Effective electron mass and minimum direct gap of crystals that contain nitrogen: Calculated Values

The effective electron mass and minimum direct gap of 7 crystals that contain nitrogen were computed in SIESTA 5.4.2 at the optB88-vdW level and are listed here. All calculations use structures previously relaxed with rev-vdW-DF2. The mean atomic mass column is derived from each formula rather than computed.

\begin{tabular}{lrrrr}
\hline
crystal & structure & mean atomic mass (u) & electron mass (mₑ) & minimum direct gap (eV) \\
\hline
Ga2InBN4 & P3m1 & 40.1 & 0.17 & 0.97 \\
YGa2BN4 & P3m1 & 36.9 & 0.53 & 1.71 \\
ScGa2BN4 & P3m1 & 31.4 & 0.59 & 2.31 \\
Al2PN & P-6m2 & 24.7 & 0.16 & 0.92 \\
Al2GaBN4 & Pmm2 & 23.8 & 0.36 & 2.47 \\
Al3B5N8 & C2 & 15.4 & 0.98 & 3.00 \\
BN & P6\_3/mmc & 12.4 & 0.52 & 3.52 \\
\hline
\end{tabular}

As the minimum direct gap increases, the mean atomic mass mostly decreases. The tendency fails for YGa2BN4 and Al2PN. Although YGa2BN4 has the larger minimum direct gap, 1.71 eV against 0.92 eV, its mean atomic mass of 36.9 u is higher than the 24.7 u of Al2PN. At 3.52 eV, the minimum direct gap of BN is the largest in the set, and at 0.92 eV, that of Al2PN is the smallest.